Calculated minimum direct gaps of crystals that contain silicon

The following minimum direct gaps of 13 crystals that contain silicon come from calculations I ran in VASP with LAK. Structural relaxation was done separately, with PBEsol, before these runs. Unlike the other columns, the mean atomic mass is fixed by the formula.

```
crystal           mean atomic mass (u)  minimum direct gap (eV)
Si2CN4 (P2_1/m)                  17.74                    3.040
SiO2 (Ima2)                      20.03                    6.433
SiC (P3m1)                       20.05                    4.015
TiSi2O6 (C222)                   22.23                    4.909
SiGeO4 (P2_1)                    27.45                    5.117
VInSi2O8 (I-4m2)                 29.16                    1.496
ZrSiC2 (P3m1)                    35.83                    1.317
Si3Ge (P3m1)                     39.22                    1.418
FeSi (P2_13)                     41.97                    0.585
Si3Sn (R3m)                      50.74                    0.944
Si3Sn (P3m1)                     50.74                    0.685
Si3Ge2Sn (P3m1)                  58.04                    0.426
Si2Sn (P-3m1)                    58.29                    0.489
```

The minimum direct gap is largest for SiO2 and smallest for Si3Ge2Sn. As a rule, a larger minimum direct gap goes with a lower mean atomic mass here, with some exceptions.

SiGeO4 and Si2CN4 go against this: SiGeO4 has the larger minimum direct gap of the two (5.117 eV against 3.040 eV), yet its mean atomic mass is higher (27.45 u against 17.74 u). I find a mean minimum direct gap of 4.489 eV for the 4 crystals that contain oxygen and of 1.435 eV for the remainder.